**Crystals of four elements: calculated transverse speed of sound, estimated Vickers hardness and elastic constant C44**

Calculations were carried out with UPET 0.3.1 at the PET-MAD-S 1.6 level for 9 crystals of four elements. The transverse speed of sound, estimated Vickers hardness and elastic constant C44 obtained are listed below.

| crystal | transverse speed of sound (km/s) | estimated Vickers hardness (GPa) | C44 (GPa) |
|---|---|---|---|
| AlGa2InSb4 (P3m1) | 2.241 | 3.96 | 21.13 |
| Al3Ga2InSb6 (P31m) | 2.346 | 4.07 | 21.70 |
| GaIn6As5P2 (R3m) | 2.268 | 4.10 | 23.86 |
| AlGaIn2Sb4 (I-42m) | 2.097 | 3.50 | 30.73 |
| Si2GeSnC2 (P3m1) | 3.995 | 11.69 | 77.93 |
| Al5BP2N4 (P3m1) | 5.571 | 14.14 | 80.86 |
| B8Sb3As2P3 (P3m1) | 4.684 | 16.40 | 89.59 |
| B3SbAsP (P3m1) | 4.678 | 16.51 | 97.64 |
| AlGa3In4N8 (P-4) | 3.550 | 12.08 | 114.33 |

Of all entries, AlGa3In4N8 has the highest elastic constant C44 and AlGa2InSb4 the lowest, with 114.33 GPa and 21.13 GPa respectively. A tendency is observed for the elastic constant C44 to be higher where the estimated Vickers hardness is higher. A departure from this tendency is seen for Al3Ga2InSb6 and AlGaIn2Sb4. Although the estimated Vickers hardness of Al3Ga2InSb6 (4.07 GPa) is higher than that of AlGaIn2Sb4 (3.50 GPa), its elastic constant C44 is lower, at 21.70 GPa against 30.73 GPa. For the 5 entries that contain indium, the elastic constant C44 averages 42.35 GPa. The remaining entries average 86.50 GPa.